Screening of crystals of three elements: static permittivity, formation energy and electronic permittivity

The 9 crystals of three elements considered here were each calculated with r2SCAN+D3(BJ)-ATM, using the unnamed code, and their static permittivity, formation energy and electronic permittivity are collected in the table.

| crystal | structure | static relative permittivity | formation energy (eV/atom) | electronic relative permittivity |
|---|---|---|---|---|
| NbAlO4 | Pbcn | 71 | −3.097 | 5.0 |
| LiTaO3 | R3c | 37 | −2.970 | 4.6 |
| Sr2SnO4 | Cmce | 17 | −2.698 | 3.6 |
| TiZnO3 | R-3 | 24 | −2.678 | 5.3 |
| LaBr2Cl | Pm | 9 | −2.626 | 4.0 |
| LaLuSe3 | Pnma | 19 | −2.251 | 7.3 |
| Zn3BeS4 | P-43m | 8 | −1.076 | 5.3 |
| TaCu3S4 | P-43m | 6 | −0.757 | 5.9 |
| TeSeO6 | R-3 | 17 | −0.603 | 5.3 |

Crystals with a higher static permittivity tend to have a lower formation energy, although the trend is not without exceptions. One departure from the trend concerns TeSeO6 and Zn3BeS4. With 17 against 8, TeSeO6 has the higher static permittivity, but its formation energy (−0.603 eV/atom) is higher than that of Zn3BeS4 (−1.076 eV/atom). TeSeO6 shows the highest formation energy in the set, −0.603 eV/atom, while the lowest formation energy, −3.097 eV/atom, is found for NbAlO4.